The table lists the density and volume per atom of 12 crystals that contain cobalt, calculated with PET-OMat-S in UPET 0.3.1. Unlike the other columns, the mean atomic mass is not calculated but taken from the formula.

```
crystal          structure  density (g/cm³)  mean atomic mass (u)  volume per atom (Å³)
CoNiAu2Sn4            P2/m            10.24                   123                19.990
SrCo2          cubic Laves             6.57                    68                17.306
Mg5Co9Sb7              P-6             6.97                    72                17.062
FeCoAgPb             F-43m            10.63                   107                16.780
AlCo3Pb2            I4/mmm            10.77                   103                15.881
AlGa2Co2             P-3m1             6.86                    57                13.758
Co2PdIrGe2           P-6m2            11.44                    94                13.585
Co2Si3Ge             Pn-3m             5.64                    46                13.480
Fe2Co2Ni2PdPt          R3m            10.80                    81                12.468
Fe5Co6CuPt2           P4mm            10.67                    78                12.073
ZrHfCo6B              P4mm             9.72                    70                12.035
Fe3Co2Ni3               Pm             9.01                    58                10.629
```

The density is highest for Co2PdIrGe2 (11.44 g/cm³) and lowest for Co2Si3Ge (5.64 g/cm³). A higher density usually goes together with a higher mean atomic mass in this table. This does not hold for Fe2Co2Ni2PdPt and CoNiAu2Sn4: Fe2Co2Ni2PdPt has the higher density of the two, 10.80 g/cm³ compared with 10.24 g/cm³, while its mean atomic mass of 81 u is lower than the 123 u of CoNiAu2Sn4. Although the atoms of CoNiAu2Sn4 are heavier on average, CoNiAu2Sn4 is less dense than Fe2Co2Ni2PdPt. This is because its volume per atom, 19.990 Å³, is larger than that of Fe2Co2Ni2PdPt, 12.468 Å³, by a greater factor.

It should be kept in mind that these calculations do not establish whether each crystal can be made, and some are known only on paper.